**Calculated minimum optical phonon frequency and elastic constant C13 of crystals of space group P3m1**

The table lists minimum optical phonon frequency and elastic constant C13 for 15 crystals of space group P3m1, calculated with r2SCAN in the unnamed plane-wave code.

| crystal | min. optical phonon at Γ (cm⁻¹) | C13 (GPa) |
|---|---|---|
| Ga2PN | 96 | 57.6 |
| Hg3TeSeS | 15 | 33.5 |
| AlGa2In3As6 | 31 | 31.0 |
| Pb6TeSe5 | 19 | 12.6 |
| LiCuIBr | 40 | 16.7 |
| HfTiCN | 193 | 94.8 |
| Mg3TeS2 | 49 | 31.3 |
| Si5SnC6 | 95 | 57.1 |
| B2PN | 286 | 54.6 |
| SrCdSnH2 | 79 | 18.4 |
| AgGaS2 | 47 | 50.7 |
| TiMoGe | 138 | 136.6 |
| HgPbTeSe | 12 | 29.3 |
| CuPtIrRu | 56 | 170.9 |
| Zr2TaC2N | 97 | 159.1 |

The minimum optical phonon frequency ranges from 12 cm⁻¹ for HgPbTeSe to 286 cm⁻¹ for B2PN. A higher minimum optical phonon frequency mostly goes with a higher elastic constant C13 in this table. Compared with CuPtIrRu, B2PN has a higher minimum optical phonon frequency (286 cm⁻¹ against 56 cm⁻¹) but a lower elastic constant C13 (54.6 GPa against 170.9 GPa), contrary to the tendency. Similar minimum optical phonon frequency does not imply similar elastic constant C13: Ga2PN (96 cm⁻¹, 57.6 GPa) and Zr2TaC2N (97 cm⁻¹, 159.1 GPa) are an example. Averaged over the 4 entries that contain nitrogen, the minimum optical phonon frequency is 168 cm⁻¹, compared with 53 cm⁻¹ for the rest.